This table gives the minimum direct gap, electron affinity and ionisation energy of 11 films that contain mercury. All values were calculated with HSE06 using the unnamed code. All calculations used structures that had previously been relaxed with PBEsol.

| crystal | crystal structure | film | minimum direct gap (eV) | electron affinity (eV) | ionisation energy (eV) |
|---|---|---|---|---|---|
| Hg5Ge3Pb2S5(11-20) | – | 9 Å, Pb at the surface | 1.302 | 3.382 | 4.3 |
| ZnHgSeS(11-20) | P3m1 | 4.0 Å | 2.935 | 3.480 | 6.4 |
| Zn4HgTe2Se3(11-20) | R3m | 8.3 Å | 2.225 | 3.543 | 5.8 |
| CdHgTeS(11-20) | R3m | 4.4 Å | 2.371 | 3.545 | 5.9 |
| Hg5Ge3Sn2S5(11-20) | – | 9 Å, Sn at the surface | 1.341 | 3.868 | 4.7 |
| ZnHgTeSe(11-20) | R3m | 8.6 Å | 1.729 | 4.051 | 5.8 |
| Ga2HgSe2(010) | C2/m | 5.6 Å | 1.300 | 4.088 | 5.4 |
| Hg2TeSe(11-20) | P3m1 | 8.9 Å | 1.433 | 4.223 | 5.6 |
| Cd3HgGe4N8(010) | – | 14 Å, Hg at the surface | 2.264 | 4.398 | 6.5 |
| Hg5Si2Ge3S5(11-20) | – | 9 Å, Si at the surface | 1.305 | 4.552 | 5.4 |
| Hg3SeS2(010) | Cm | 19.0 Å | 0.809 | 5.035 | 5.8 |

I obtain the largest minimum direct gap for ZnHgSeS(11-20), with 2.935 eV, and the smallest for Hg3SeS2(010), with 0.809 eV. Looking at the ionisation energies and minimum direct gaps together, a higher ionisation energy is mostly accompanied by a larger minimum direct gap. This does not hold for Hg3SeS2(010) and Hg5Ge3Sn2S5(11-20). Although the ionisation energy of Hg3SeS2(010) is higher (5.8 eV compared with 4.7 eV), its minimum direct gap of 0.809 eV is smaller than the 1.341 eV of Hg5Ge3Sn2S5(11-20).